# Maximum atomic spin moment, substitution energy and change in volume per atom in magnesium-doped crystals, calculated values

The maximum atomic spin moment, substitution energy and change in volume per atom shown for these 7 magnesium-doped crystals come from r2SCAN calculations run in the unnamed code.

\begin{tabular}{lrrrrr}
\hline
crystal & crystal structure & defect & max. spin moment of an atom (μB) & substitution energy (eV) & change in volume (\%) \\
\hline
Fe & bcc & Mg-doped, cell of 32 atoms & 2.80 & 0.938 & 1.14 \\
LiO & P6\_3/mmc & Mg-doped, cell of 32 atoms & 0.15 & 0.114 & 2.69 \\
TiO2 & I4\_1/amd & Mg-doped, cell of 30 atoms & 0.19 & 6.720 & 0.95 \\
MnAl2FeRh4 & P4/mmm & Mg-doped, cell of 32 atoms & 3.93 & -0.055 & 0.14 \\
InGaZnO4 & R3m & Mg-doped, cell of 28 atoms & 0.10 & -0.032 & -1.73 \\
ZrO2 & P2\_1/c & Mg-doped, cell of 24 atoms & 0.65 & 7.914 & -0.78 \\
LiCl & rock salt & Mg-doped, cell of 54 atoms & 0.32 & 3.466 & 2.58 \\
\hline
\end{tabular}

The substitution energy and the change in volume per atom vary here without a clear connection. Mg-doped LiO has the largest change in volume per atom in the table (2.69 %). The smallest belongs to Mg-doped InGaZnO4 (-1.73 %).